## Results for crystals that contain titanium: density of states near the Fermi level and volume per atom

For 7 crystals that contain titanium, the density of states near the Fermi level and volume per atom were calculated with WC using SIESTA 5.4.2. The results are given in the table below.

| crystal | structure | DOS within 0.2 eV of the Fermi level (states/eV per atom) | volume per atom (Å³) |
|---|---|---|---|
| LiTi | P4/nmm | 0.90 | 17.85 |
| ZrTiMoSi6 | P2 | 0.27 | 14.50 |
| TiNiSi2 | P4/mmm | 0.47 | 12.49 |
| Na2TiWO6 | P4/mmm | 0.07 | 11.56 |
| TiNb2MoN4 | P2/m | 0.28 | 10.25 |
| TiNbN2 | P4/mmm | 0.46 | 10.10 |
| TiVN2 | C2/m | 0.39 | 9.02 |

A comparison of the volume per atom with the density of states near the Fermi level revealed no systematic connection for these crystals. Among these crystals, the volume per atom reached its maximum of 17.85 Å³ for LiTi and its minimum of 9.02 Å³ for TiVN2. Grouping the crystals showed that the 3 that contain nitrogen had an average volume per atom of 9.79 Å³, while the remaining ones had an average of 14.10 Å³.

These calculations did not establish whether every crystal listed can be synthesised. Some are known only as hypothetical structures.